Calculated volume per atom, formation energy and density for crystals of space group Pm-3m

Here are 12 crystals of space group Pm-3m together with their volume per atom, formation energy and density. These values are calculated, not measured: the method is r2SCAN, and the program is VASP 6.6.1. The mean atomic mass is not a result of the calculations. It follows directly from the chemical formula.

```
crystal   mean atomic mass (u)  volume per atom (Å³)  formation energy (eV/atom)  density (g/cm³)
ZrV3N4                   37.51                   9.7                      −1.260             6.43
Y3InN4                   54.70                  14.3                      −1.484             6.37
Te3Se5                   97.21                  26.0                       0.184             6.22
Al3InSe4                 63.96                  21.6                      −0.413             4.92
Ca3PbF8                  39.95                  14.4                      −3.824             4.59
NiPt3Si8                 72.38                  15.3                      −0.387             7.88
Cd4Te3S                 108.06                  26.4                      −0.404             6.81
CuAg3Br4                 88.35                  23.1                      −0.446             6.35
MgCu3O4                  34.87                   9.2                      −1.237             6.29
Ga3InP4                  55.99                  17.9                       0.003             5.21
CaPb3F8                  67.81                  16.3                      −2.993             6.91
Al4P3N                   26.86                  14.2                      −0.254             3.13
```

If we sort by volume per atom, Cd4Te3S comes out on top with 26.4 Å³ and MgCu3O4 ends up last with 9.2 Å³. There is a clear tendency here: where the volume per atom is larger, the mean atomic mass is usually higher too.

Compare Al3InSe4 and NiPt3Si8. Al3InSe4 has the larger volume per atom, 21.6 Å³ against 15.3 Å³. But its mean atomic mass, 63.96 u, is lower than the 72.38 u of NiPt3Si8. Splitting the table helps here. The 3 crystals that contain nitrogen average 12.7 Å³ in volume per atom, while the rest average 18.9 Å³.